Computed outward shift of the neighbours, defect formation energy and maximum shift of a host atom of iron vacancies

This memo covers 9 iron vacancies. For each one the table gives outward shift of the neighbours, defect formation energy and maximum shift of a host atom, as calculated with PET-OMat-S in UPET.

| crystal | crystal structure | defect | mean outward shift of neighbours (Å) | defect formation energy (eV) | max. shift of a host atom (Å) |
|---|---|---|---|---|---|
| BaFe2As2 | I4/mmm | Fe vacancy, cell of 24 atoms | -0.141 | 0.4 | 0.2 |
| Al5Fe3 | P4/mmm | Fe vacancy (site 1 of 2), cell of 31 atoms | -0.050 | 0.7 | 0.1 |
| FeTe2 | Pnnm | Fe vacancy, cell of 23 atoms | 0.024 | 1.0 | 0.0 |
| LaFe4Sb12 | Im-3 | Fe vacancy, cell of 33 atoms | -0.008 | 1.4 | 0.1 |
| Fe12PdPt3 | I4/mmm | Fe vacancy (next to 8 Fe and 4 Pt), cell of 31 atoms | -0.041 | 1.4 | 0.1 |
| FeNi | R-3m | Fe vacancy, cell of 31 atoms | -0.033 | 1.5 | 0.0 |
| FeCo2NiB2 | Cm | Fe vacancy, cell of 35 atoms | -0.034 | 1.7 | 0.1 |
| FeNi4Pd2Pt | Pmm2 | Fe vacancy, −0.5% biaxial strain in the (010) plane, cell of 31 atoms | -0.027 | 1.7 | 0.1 |
| FeP2 | Pnnm | Fe vacancy, cell of 23 atoms | -0.059 | 2.0 | 0.2 |

In most cases a larger maximum shift of a host atom goes along with a smaller outward shift of the neighbours. The trend breaks for the Fe vacancy in LaFe4Sb12 and the Fe vacancy in FeNi. With 0.1 Å against 0.0 Å, the maximum shift of a host atom of the Fe vacancy in LaFe4Sb12 is larger, while its outward shift of the neighbours of -0.008 Å is larger than the -0.033 Å of the Fe vacancy in FeNi. Of all the crystals listed, the Fe vacancy in FeTe2 has the largest outward shift of the neighbours (0.024 Å) and the Fe vacancy in BaFe2As2 the smallest (-0.141 Å).

Defect energies are for neutral defects, with atoms exchanged with the pure elements.